**Crystals that contain fluorine: density, net spin moment per atom and volume per atom**

For 10 crystals that contain fluorine, density, net spin moment per atom and volume per atom were calculated with PBEsol using Quantum ESPRESSO. The results are listed below. Mean atomic mass is taken from the formula and is not an output of the calculations.

```
crystal          structure  density (g/cm³)  net moment per atom (μB)  mean atomic mass (u)  volume per atom (Å³)
RbMnF3    cubic perovskite            4.403                       0.0                 39.48                 14.89
TiF3             ReO3 type            2.938                       0.2                 26.22                 14.82
KMnF3     cubic perovskite            3.483                       0.0                 30.21                 14.40
BaNiF4              Cmc2_1            5.229                       0.3                 45.34                 14.40
RbFeF3    cubic perovskite            4.663                       0.0                 39.66                 14.12
NaMnF3    cubic perovskite            3.226                       0.0                 26.98                 13.89
K2MnCuF6             Fm-3m            3.825                       0.4                 31.07                 13.49
VF2                 rutile            4.084                       1.0                 29.65                 12.05
MnNF                  Cmmm            4.736                       1.0                 29.31                 10.28
Li2MnO2F                Cc            3.799                       0.7                 19.97                  8.73
```

The table shows a tendency for volume per atom to be smaller where net spin moment per atom is larger. TiF3 and RbFeF3 do not fit this pattern. Net spin moment per atom is larger for TiF3 (0.2 μB against 0.0 μB), while its volume per atom is larger (14.82 Å³ against 14.12 Å³).